## Table of formation energy, density and volume per atom for crystals that contain sulfur

This page collects formation energy, density and volume per atom for 9 crystals that contain sulfur. All values come from r2SCAN calculations in the unnamed plane-wave code.

| crystal | structure | formation energy (eV/atom) | density (g/cm³) | volume per atom (Å³) |
|---|---|---|---|---|
| Li3TaSe3S | R3m | -1.228 | 3.26 | 30.0 |
| CdHg5S6 | P31m | -0.325 | 6.97 | 25.9 |
| AlWS4 | C2/m | -0.804 | 4.94 | 19.0 |
| Sc4Se3S | Pm-3m | -1.885 | 4.73 | 19.7 |
| Cd6SeS5 | Cm | -0.813 | 4.88 | 25.9 |
| NbVS4 | P2_1/c | -1.046 | 4.03 | 18.7 |
| Y2S3 | Pbcn | -2.407 | 3.72 | 24.4 |
| Ni3S4 | Fd-3m | -0.503 | 4.88 | 14.8 |
| InAgSeS | P3m1 | -0.501 | 6.52 | 21.2 |

In most cases, a higher formation energy goes together with a higher density. The tendency does not hold for Li3TaSe3S and Sc4Se3S. With -1.228 eV/atom against -1.885 eV/atom, Li3TaSe3S has the higher formation energy, yet its density (3.26 g/cm³) is lower than that of Sc4Se3S (4.73 g/cm³). The formation energy of Ni3S4 (-0.503 eV/atom) is close to that of InAgSeS (-0.501 eV/atom), while their densities differ clearly: 4.88 g/cm³ against 6.52 g/cm³. CdHg5S6 shows the highest formation energy in the table, at -0.325 eV/atom, while Y2S3 has the lowest, at -2.407 eV/atom.